# Minimum direct gap and effective hole mass of crystals that contain sulfur

Here we have calculated the minimum direct gap and effective hole mass for 6 crystals that contain sulfur, using vdW-DF-C09 as the method and SIESTA as the program, and collected the results in a table. For these calculations we started from crystal structures that had been relaxed with PBE+D3(BJ). The mean atomic mass is listed only for comparison, since it can be found from the formula without any calculation.

| crystal | minimum direct gap (eV) | mean atomic mass (u) | hole mass (mₑ) |
|---|---|---|---|
| Zr2Hf3S10 (C2/m) | 0.836 | 69 | 0.613 |
| WMo3S8 (Cm) | 1.480 | 61 | 0.661 |
| WSeS (P-3m1) | 1.074 | 98 | 0.688 |
| WMoSe2S2 (P3m1) | 1.488 | 84 | 0.770 |
| WMo3SeS7 (P3m1) | 1.285 | 65 | 0.878 |
| MnReS4 (P-1) | 0.669 | 62 | 1.312 |

The minimum direct gap and the effective hole mass do not seem to follow each other in any clear way for the crystals listed.